### Calculated formation energy, elastic constant C11, bulk modulus and minimum optical phonon frequency of crystals that contain oxygen

We calculated the formation energy, elastic constant C11, bulk modulus and minimum optical phonon frequency for 7 crystals that contain oxygen with MACE-MPA-0 in MACE, and the results are listed below.

| crystal | structure | formation energy (eV/atom) | C11 (GPa) | bulk modulus (GPa) | min. optical phonon at Γ (cm⁻¹) |
|---|---|---|---|---|---|
| TaNbAl2O8 | I-4m2 | −2.908 | 442.1 | 226.64 | 125 |
| K2La2Si3O10 | I4/mmm | −2.826 | 236.6 | 119.40 | 73 |
| BaO2 | I4/mmm | −2.036 | 136.1 | 83.83 | 161 |
| TiRuO4 | I4_1md | −2.111 | 389.8 | 218.68 | 110 |
| Zn2SO | P4/mmm | −0.776 | 182.6 | 96.13 | −189 |
| KYNb2O6 | P4/mmm | −2.705 | 316.0 | 177.09 | −124 |
| Rb2TaNbO6 | Fm-3m | −2.609 | 344.6 | 168.71 | −200 |

Of all the crystals in the table, BaO2 has the highest minimum optical phonon frequency, 161 cm⁻¹, and Rb2TaNbO6 has the lowest, −200 cm⁻¹. In this table, the formation energy and the minimum optical phonon frequency are not related in any clear way. Phonon tables like this one list imaginary frequencies as negative values. Whenever one appears, the structure is not stable in this form.